Densities of states near the Fermi level for a set of crystals that contain iridium

For 6 crystals that contain iridium, the densities of states near the Fermi level were calculated with r2SCAN, using VASP, and are collected in the table that follows. It should be mentioned that the crystal structures had been relaxed with PBEsol before these values were calculated. The mean atomic mass requires no calculation of the kind described above, since it is fixed by the formula.

| crystal | mean atomic mass (u) | DOS within 0.2 eV of the Fermi level (states/eV per atom) |
|---|---|---|
| CoNiIrSi6 (I4mm) | 53.15 | 0.27 |
| ZrVIrSi2 (I-4m2) | 78.11 | 0.39 |
| AlCuIr (Fmmm) | 94.25 | 0.40 |
| AlIr7 (I4/mmm) | 171.57 | 0.74 |
| Ba2SrIrO6 (Fm-3m) | 65.05 | 0.93 |
| PtIr3 (P6_3/mmc) | 192.94 | 1.49 |

A higher density of states near the Fermi level is generally accompanied by a higher mean atomic mass in this table. The tendency does not hold in every case. Compare Ba2SrIrO6 and AlCuIr: the former has the higher density of states near the Fermi level (0.93 states/eV per atom against 0.40 states/eV per atom), but its mean atomic mass is lower (65.05 u against 94.25 u).